The table below lists the work function and density of states near the Fermi level of 9 films with (100) faces that contain phosphorus, all calculated with PBE in SIESTA 5.4.2. Structures: relaxed earlier with PBEsol, then used as they were.

\begin{tabular}{lrrrr}
\hline
crystal & crystal structure & film & work function (eV) & DOS within 0.2 eV of the Fermi level (states/eV per atom) \\
\hline
LaNiBP(100) & P4/nmm & 8.1 Å & 3.21 & 0.421 \\
SrSnP(100) & – & 9 Å, Sn at the surface & 2.89 & 0.345 \\
FeCo2WP2(100) & Pmn2\_1 & 3.6 Å & 4.51 & 0.997 \\
CaNiAgP2(100) & I-4m2 & 4.0 Å & 2.99 & 0.500 \\
RuP(100) & Pnma & 11.0 Å & 4.78 & 0.707 \\
YNi2P2(100) & I4/mmm & 3.8 Å & 3.73 & 0.661 \\
NiBiP(100) & Pca2\_1 & 9.0 Å & 4.05 & 0.448 \\
MoP2(100) & C2/m & 3.7 Å & 4.56 & 0.563 \\
TaNbAsP(100) & Imm2 & 8.4 Å & 4.51 & 0.617 \\
\hline
\end{tabular}

Crystals with a larger work function mostly have a higher density of states near the Fermi level as well, though not in every case. MoP2(100) and YNi2P2(100) go against this. MoP2(100) has the larger work function of the two (4.56 eV against 3.73 eV), yet its density of states near the Fermi level is lower: 0.563 states/eV per atom against 0.661 states/eV per atom.

The work function hardly differs between FeCo2WP2(100) (4.51 eV) and MoP2(100) (4.56 eV), yet the density of states near the Fermi level does: 0.997 states/eV per atom against 0.563 states/eV per atom. The density of states near the Fermi level runs from 0.345 states/eV per atom for SrSnP(100) up to 0.997 states/eV per atom for FeCo2WP2(100).